# Computed band gap and shear modulus of crystals of space group R-3m

We calculated the band gap and shear modulus of 6 crystals of space group R-3m. The method was PW91, and the program was SIESTA 5.4.2. The results are in the table.

<table>
<tr><th>crystal</th><th>band gap (eV)</th><th>shear modulus (GPa)</th></tr>
<tr><td>ScInN2</td><td>1.8</td><td>104</td></tr>
<tr><td>NaBiTe2</td><td>1.1</td><td>17</td></tr>
<tr><td>KBiTe2</td><td>1.1</td><td>15</td></tr>
<tr><td>LiBiTe2</td><td>1.1</td><td>20</td></tr>
<tr><td>TlBiTe2</td><td>0.5</td><td>17</td></tr>
<tr><td>TiZn</td><td>0.0</td><td>35</td></tr>
</table>

The shear modulus was highest for ScInN2 (104 GPa) and lowest for KBiTe2 (15 GPa). Shear modulus and band gap showed no clear relation in this table. We followed one group downward: LiBiTe2 20 GPa, NaBiTe2 17 GPa, KBiTe2 15 GPa. The shear modulus dropped at each step.